Listed here are the elastic constant C11, density and elastic constant C33 of 8 crystals of space group P3m1, each value calculated with MACE-MPA-0 in MACE 0.3.16.

| crystal | C11 (GPa) | density (g/cm³) | C33 (GPa) |
|---|---|---|---|
| TiNb4VN6 | 419.8 | 7.41 | 349.60 |
| TiCo6Si3Ge3 | 293.0 | 7.18 | 449.99 |
| HfTiCN | 452.8 | 9.41 | 490.85 |
| MnMoAsP | 229.2 | 7.50 | 289.94 |
| Sc2AlGaP4 | 101.0 | 2.73 | 105.07 |
| Si3Sn | 110.8 | 3.52 | 149.14 |
| Ta3Nb4WC4 | 459.4 | 11.51 | 483.06 |
| TaRuCN | 214.7 | 11.48 | 211.77 |

No crystal here has a density above that of Ta3Nb4WC4 (11.51 g/cm³) or below that of Sc2AlGaP4 (2.73 g/cm³). In most pairs of crystals, the one with the higher elastic constant C11 also has the higher density. The tendency does not hold for TiNb4VN6 and TaRuCN. The elastic constant C11 of TiNb4VN6 is higher (419.8 GPa against 214.7 GPa), but its density (7.41 g/cm³) is lower than that of TaRuCN (11.48 g/cm³). Averaged over the 3 crystals that contain carbon, the density is 10.80 g/cm³. For the rest it is 5.67 g/cm³.